## Mean nearest-neighbour distance and density of crystals of space group C2/m

Let us work through a set of 11 crystals of space group C2/m. Their mean nearest-neighbour distance and density were calculated with VASP at the r2SCAN level and are listed below. The mean atomic mass is not a result of the calculations. It follows directly from the chemical formula. Calculations like these do not show whether all of these crystals can be made, and some of them exist only on paper.

| crystal | mean nearest-neighbour distance (Å) | mean atomic mass (u) | density (g/cm³) |
|---|---|---|---|
| Bi | 3.0983 | 209 | 10.25 |
| Ta2Se5 | 2.4150 | 108 | 5.22 |
| TiMo7 | 2.7123 | 90 | 9.54 |
| Hf5TiC2N4 | 2.2353 | 85 | 12.28 |
| Zr2HfCo6Si6 | 2.3496 | 59 | 7.40 |
| TaNbAl6 | 2.7081 | 54 | 5.77 |
| Si3Ge | 2.3624 | 39 | 3.15 |
| LaSc4AlN6 | 2.1571 | 36 | 4.86 |
| MgS2 | 2.2504 | 29 | 2.40 |
| B2AsN | 1.6285 | 28 | 4.21 |
| Sc3AlN4 | 2.1664 | 27 | 4.22 |

As a rule, mean nearest-neighbour distance and mean atomic mass move together in this table. A larger mean nearest-neighbour distance tends to come with a higher mean atomic mass, though not in every case. A departure from this is found for Si3Ge and Hf5TiC2N4. Although the mean nearest-neighbour distance of Si3Ge is larger (2.3624 Å versus 2.2353 Å), its mean atomic mass is lower (39 u versus 85 u).